We consider here 7 films that contain silver, whose density of states near the Fermi level and work function were computed with BLYP in SIESTA and are listed in the table that follows. The crystal structures had previously been relaxed with PBEsol.

```
crystal        crystal structure                     film  DOS within 0.2 eV of the Fermi level (states/eV per atom)  work function (eV)
Cu2Ag3(0001)                   –  12 Å, Cu at the surface                                                      0.317                4.10
Al2Ag3(0001)                   –  12 Å, Al at the surface                                                      0.331                3.54
Cu2AgSn(001)                Cmcm                    4.4 Å                                                      0.507                3.99
Ni2AgSn(110)             Heusler                    4.3 Å                                                      0.529                3.99
AgAu2Pt3(010)               Amm2                    6.9 Å                                                      0.658                4.55
AgW3(111)             Cu3Au type                    6.9 Å                                                      1.260                4.55
CoAg(10-10)                 R-3m                    4.6 Å                                                      1.409                4.13
```

There is a general tendency for the work function to be larger in those crystals whose density of states near the Fermi level is higher. Compare Cu2AgSn(001) with Cu2Ag3(0001): the density of states near the Fermi level is higher for Cu2AgSn(001) (0.507 states/eV per atom, against 0.317 states/eV per atom), whereas the work function is smaller (3.99 eV, against 4.10 eV).